### Calculated formation energy, density and lattice parameter a of crystals of space group Imma that contain nitrogen

The formation energy, density and lattice parameter a listed here for 6 crystals of space group Imma that contain nitrogen are calculated values (MACE-MPA-0+D3(BJ), MACE). Mean atomic masses come from the chemical formulas, not from the calculations.

\begin{tabular}{lrrrr}
\hline
crystal & formation energy (eV/atom) & density (g/cm³) & mean atomic mass (u) & a (Å) \\
\hline
LaZrNO2 & -2.905 & 6.483 & 55.23 & 5.81 \\
La2AsN & -1.286 & 6.559 & 91.69 & 8.04 \\
HfSi2N4 & -1.106 & 6.912 & 41.53 & 5.83 \\
ScInN2 & -0.968 & 6.555 & 46.95 & 6.49 \\
Si2GeN4 & -0.797 & 4.971 & 26.40 & 5.58 \\
Si2PbN4 & -0.195 & 7.179 & 45.63 & 5.88 \\
\hline
\end{tabular}

La2AsN has the largest lattice parameter a in the table (8.04 Å), and Si2GeN4 has the smallest lattice parameter a (5.58 Å). A higher mean atomic mass generally goes with a larger lattice parameter a here, though not in every case. An exception: LaZrNO2 has a higher mean atomic mass than Si2PbN4 (55.23 u against 45.63 u), yet its lattice parameter a is smaller (5.81 Å against 5.88 Å). The 3 crystals that contain silicon have a mean lattice parameter a of 5.76 Å, the others one of 6.78 Å.